The table below gives the calculated bulk modulus and elastic constant C11 of 8 crystals that contain barium, obtained with AM05 in SIESTA.

| crystal | structure | bulk modulus (GPa) | C11 (GPa) |
|---|---|---|---|
| Ba2ZrHfO6 | P4/mmm | 159 | 320 |
| BaSnO3 | R-3 | 95 | 179 |
| BaCu2S2 | I4/mmm | 75 | 143 |
| BaClF | P4/nmm | 47 | 79 |
| Ba3SnO | Pm-3m | 41 | 77 |
| BaMg2Sb2 | P-3m1 | 40 | 75 |
| BaMg2Bi2 | P-3m1 | 36 | 66 |
| KBaI2Br | P4/mmm | 14 | 33 |

Ranking the crystals by bulk modulus or by elastic constant C11 gives the same sequence. The highest elastic constant C11 belongs to Ba2ZrHfO6 (320 GPa), the lowest elastic constant C11 to KBaI2Br (33 GPa). Averaged over the 3 crystals that contain oxygen, the elastic constant C11 is 192 GPa. For the others it is 79 GPa.